# Table of Poisson's ratio, Young's modulus and band gap for crystals that contain aluminium

The table holds calculated Poisson's ratio, Young's modulus and band gap. It covers 8 crystals that contain aluminium. The calculations used r2SCAN in the unnamed plane-wave code.

```
crystal    structure  Poisson's ratio  Young's modulus (GPa)  band gap (eV)
AlCuAg2         P3m1            0.357                   96.8          0.000
AlCuRh2         Pmm2            0.320                  227.2          0.000
TiAlCu          P3m1            0.302                  136.5          0.000
Al3Cu           C2/m            0.311                  119.7          0.000
AlIn3Sb3P        R3m            0.278                   68.8          0.524
Sc3AlN4         Pmmm            0.199                  400.8          0.699
GaAlN2        P4/mmm            0.203                  465.2          1.746
Al3InO6          R-3            0.253                  287.9          4.561
```

As a rule, the Poisson's ratio is lower where the band gap is larger. The rule is not strict. Not every pair fits. For Al3InO6 the band gap is 4.561 eV and the Poisson's ratio is 0.253. For Sc3AlN4 they are 0.699 eV and 0.199. The Poisson's ratio of Al3InO6 is higher, although its band gap is larger. For the 4 crystals that contain copper, the band gap averages 0.000 eV. The remaining crystals average 1.883 eV.